### Results for films with (110) faces: maximum atomic spin moment and density of states near the Fermi level

This table collects our PBE results for the maximum atomic spin moment and density of states near the Fermi level of 6 films with (110) faces. We run all calculations in FLEUR. A relaxation with PBEsol provides the crystal structures for these calculations.

```
crystal        crystal structure                     film  max. spin moment of an atom (μB)  DOS within 0.2 eV of the Fermi level (states/eV per atom)
MnCoNiPd(110)               Pmm2                    8.5 Å                             3.680                                                       0.93
MnZn(110)              CsCl type                   10.4 Å                             3.346                                                       0.76
FeCo(110)                      –  10 Å, Fe at the surface                             2.843                                                       0.63
Fe(110)                      bcc                    9.8 Å                             2.441                                                       1.13
Al3Fe2(110)                    –   7 Å, Fe at the surface                             1.326                                                       0.95
V2PtIr(110)                    –   8 Å, Pt at the surface                             0.562                                                       1.26
```

Sorting the rows by density of states near the Fermi level shows that the maximum atomic spin moment mostly drops along the way, so a higher density of states near the Fermi level tends to mean a smaller maximum atomic spin moment. MnCoNiPd(110) and FeCo(110) go against this tendency: MnCoNiPd(110) has the higher density of states near the Fermi level (0.93 states/eV per atom against 0.63 states/eV per atom), yet its maximum atomic spin moment is larger, 3.680 μB against 2.843 μB. V2PtIr(110) gives the smallest maximum atomic spin moment we find in this table, 0.562 μB, while MnCoNiPd(110) gives the largest maximum atomic spin moment, 3.680 μB.